This table brings together the shear modulus, elastic constant C44, elastic constant C12 and lattice parameter a of 6 crystals with the Heusler structure that contain tin. The numbers come from calculations with LDA in GPAW 26.7.0.

| crystal | shear modulus (GPa) | C44 (GPa) | C12 (GPa) | a (Å) |
|---|---|---|---|---|
| YAg2Sn | 20.54 | 44 | 92.7 | 6.826 |
| ScPd2Sn | 35.84 | 70 | 146.4 | 6.429 |
| TiNi2Sn | 42.87 | 83 | 180.8 | 5.971 |
| ScNi2Sn | 60.59 | 85 | 133.4 | 6.099 |
| Ni2AgSn | 36.81 | 87 | 170.7 | 6.016 |
| MgNi2Sn | 56.97 | 94 | 125.3 | 6.013 |

Crystals with a higher elastic constant C44 mostly have a smaller lattice parameter a, though the trend is not strict. Not every crystal fits, though. Ni2AgSn has an elastic constant C44 of 87 GPa against 83 GPa for TiNi2Sn, but its lattice parameter a, at 6.016 Å, is larger than the 5.971 Å of TiNi2Sn. The largest lattice parameter a belongs to YAg2Sn and the smallest lattice parameter a to TiNi2Sn, with 6.826 Å and 5.971 Å respectively.